Consider 11 single layers. For each of them, effective hole mass and minimum direct gap were calculated with PBE+D3(BJ), using GPAW, and the results are collected in the table.

```json
[
  {"crystal": "Zr2Se3S3", "hole mass (mₑ)": 0.2, "minimum direct gap (eV)": 0.47},
  {"crystal": "ZrSnSe3S", "hole mass (mₑ)": 0.3, "minimum direct gap (eV)": 1.00},
  {"crystal": "Sn5Se7S3", "hole mass (mₑ)": 0.3, "minimum direct gap (eV)": 0.85},
  {"crystal": "Ta2Se5", "hole mass (mₑ)": 0.4, "minimum direct gap (eV)": 0.77},
  {"crystal": "Sn5SeS9", "hole mass (mₑ)": 0.4, "minimum direct gap (eV)": 1.16},
  {"crystal": "WMoTe4", "hole mass (mₑ)": 0.6, "minimum direct gap (eV)": 1.16},
  {"crystal": "WMo2Se4S2", "hole mass (mₑ)": 0.6, "minimum direct gap (eV)": 1.61},
  {"crystal": "NaLiNb2Br12", "hole mass (mₑ)": 1.5, "minimum direct gap (eV)": 1.48},
  {"crystal": "Ta2BiPS4O4", "hole mass (mₑ)": 2.5, "minimum direct gap (eV)": 2.48},
  {"crystal": "GaTlTeSe", "hole mass (mₑ)": 3.2, "minimum direct gap (eV)": 1.35},
  {"crystal": "Sn3PbO4", "hole mass (mₑ)": 4.4, "minimum direct gap (eV)": 2.78}
]
```

If the rows are compared pairwise, the one with the larger effective hole mass usually also has the larger minimum direct gap. Against the tendency, Ta2Se5 combines a larger effective hole mass than ZrSnSe3S (0.4 mₑ against 0.3 mₑ) with a minimum direct gap that is smaller (0.77 eV against 1.00 eV). Averaged over the 7 crystals that contain selenium, the effective hole mass comes to 0.8 mₑ, compared with 2.2 mₑ for the rest. Reading down the column, Sn3PbO4 has the largest effective hole mass, 4.4 mₑ, and Zr2Se3S3 the smallest, 0.2 mₑ.